**Density of states near the Fermi level, change in volume per atom and distance to the site's neighbours for point defects in crystals that contain osmium**

Below are 11 point defects in crystals that contain osmium with their density of states near the Fermi level, change in volume per atom and distance to the site's neighbours. Each value was computed in VASP at the r2SCAN level.

| crystal | crystal structure | defect | DOS within 0.4 eV of the Fermi level (states/eV per atom) | change in volume (%) | mean distance to neighbours (Å) |
|---|---|---|---|---|---|
| YOs2 | P6_3/mmc | 25% Sc | 0.86 | -1.83 | 3.127 |
| LuOs2 | P6_3/mmc | 25% Ta | 0.86 | -2.33 | 3.090 |
| ScOs2 | P6_3/mmc | 25% Zr | 0.86 | 0.32 | 3.085 |
| CsOs2O6 | Fd-3m | Ba-doped, cell of 36 atoms | 0.55 | -1.15 | 2.959 |
| Al13Os4 | C2/m | 3.85% Ga | 0.23 | 0.05 | 2.745 |
| ThOsSi3 | I4mm | 16.7% Ge | 0.34 | 1.58 | 2.645 |
| LuOs3B2 | P6/mmm | P-doped, cell of 36 atoms | 0.53 | 1.74 | 2.301 |
| Ba2LiOsO6 | Fm-3m | 4.17% S | 0.51 | 3.39 | 2.265 |
| LiOsO3 | R-3c | Bi-doped, cell of 40 atoms | 0.52 | 2.71 | 2.195 |
| ThOs2B2 | Fddd | 25% Ir | 0.41 | -0.06 | 2.157 |
| OsB2 | Pmmn | 12.5% C | 0.24 | -0.67 | 1.748 |

A higher density of states near the Fermi level usually goes with a larger distance to the site's neighbours in this table. Not all pairs follow the trend. Bi-doped LiOsO3 has a higher density of states near the Fermi level than Al13Os4 with 3.85% Ga (0.52 states/eV per atom vs. 0.23 states/eV per atom). Its distance to the site's neighbours is smaller, though: 2.195 Å vs. 2.745 Å.